The table lists 12 sheets that contain oxygen with their net spin moment per atom and energy above the bulk. We calculate all values with rev-vdW-DF2 in VASP 6.6.1.

| crystal | form | net moment per atom (μB) | energy above the bulk (J/m²) |
|---|---|---|---|
| VCrCl2O2 | 2 layers | 0.8 | 0.22 |
| NiH2O2 | 3 layers | 0.4 | 0.55 |
| Cr3AlCl4O4 | 2 layers | 0.8 | 0.23 |
| CuSn3O4 | 2 layers | 0.1 | 0.33 |
| NiCl2O8 | single layer | 0.2 | 0.14 |
| TiNiBr2O2 | single layer | 0.3 | 0.25 |
| CoH2O2 | 3 layers | 0.6 | 0.55 |
| NiSnCl2O2 | single layer | 0.3 | 0.33 |
| CrBrO | single layer | 1.0 | 0.24 |
| MnOF | single layer | 1.3 | 0.32 |
| FeH2O2 | single layer | 0.8 | 0.53 |
| CoO2 | 3 layers | 0.3 | 0.38 |

Compare the net spin moment per atom with the energy above the bulk. No clear trend links them in this set.